The density and volume per atom shown here for 15 crystals of two elements are calculated values. VASP was used, with PBE as the method.

| crystal | density (g/cm³) | volume per atom (Å³) |
|---|---|---|
| NaOs (zinc blende) | 5.1 | 35.0 |
| Cd6Te (P4/mmm) | 7.3 | 26.2 |
| Sn4F (Pm-3m) | 6.4 | 25.6 |
| In2Au3 (P-3m1) | 12.4 | 22.0 |
| Hf2Mo (P6/mmm) | 13.0 | 19.4 |
| Ga2O (Amm2) | 4.9 | 17.7 |
| Si2As (P4/nmm) | 4.3 | 16.7 |
| TaSi2 (R-3m) | 8.0 | 16.3 |
| Pt2As (I4/mmm) | 15.9 | 16.2 |
| C3F4 (Pbcn) | 1.8 | 14.6 |
| W5C (P-6m2) | 17.6 | 14.6 |
| NaF (P-3m1) | 2.7 | 13.1 |
| Co2O (rutile) | 7.0 | 10.5 |
| SiC5 (F-43m) | 2.6 | 9.5 |
| ReB6 (R-3m) | 6.7 | 8.9 |

The density cannot be told from the volume per atom here, since no clear relation between the two is found. The density of a crystal equals its mean atomic mass over its volume per atom. If the mass is given in u and the volume in Å³, a factor of 1.6605 converts the result to g/cm³. The highest density in the table is found for W5C (17.6 g/cm³), the lowest for C3F4 (1.8 g/cm³).